### Computed basal-plane thermal expansion coefficient at 300 K, shear modulus and Grüneisen parameter for crystals of space group R-3m

Here are 15 crystals of space group R-3m. Their basal-plane thermal expansion coefficient at 300 K, shear modulus and Grüneisen parameter were calculated with PET-OMAD-S in UPET 0.3.1.

| crystal | basal-plane thermal expansion coefficient at 300 K (×10⁻⁶/K) | shear modulus (GPa) | Grüneisen parameter at 300 K |
|---|---|---|---|
| Sc2GaInN4 | 9.91 | 88 | 1.9 |
| NiCu | 12.34 | 76 | 2.1 |
| LiGaO2 | 13.91 | 75 | 1.5 |
| CaGe2 | 10.20 | 39 | 1.2 |
| KTlO2 | 12.93 | 33 | 1.7 |
| CaHgO2 | 11.46 | 28 | 0.8 |
| NaScSe2 | 16.68 | 28 | 1.4 |
| RbYS2 | 14.21 | 27 | 1.5 |
| Sr2IN | 21.37 | 26 | 1.3 |
| NaBiS2 | 17.30 | 26 | 1.7 |
| RbBiS2 | 18.49 | 23 | 2.0 |
| LiHF2 | 49.97 | 22 | 1.6 |
| Li3In2 | 29.36 | 21 | 1.4 |
| Ca2AsI | 16.24 | 19 | 1.6 |
| NaHF2 | 48.87 | 11 | 1.2 |

The shear modulus ranges from 11 GPa for NaHF2 to 88 GPa for Sc2GaInN4. The shear modulus and the basal-plane thermal expansion coefficient at 300 K tend to move in opposite directions: higher shear modulus, smaller basal-plane thermal expansion coefficient at 300 K. Sr2IN breaks the pattern relative to Ca2AsI, with a higher shear modulus (26 GPa vs 19 GPa) but a larger basal-plane thermal expansion coefficient at 300 K (21.37 ×10⁻⁶/K vs 16.24 ×10⁻⁶/K).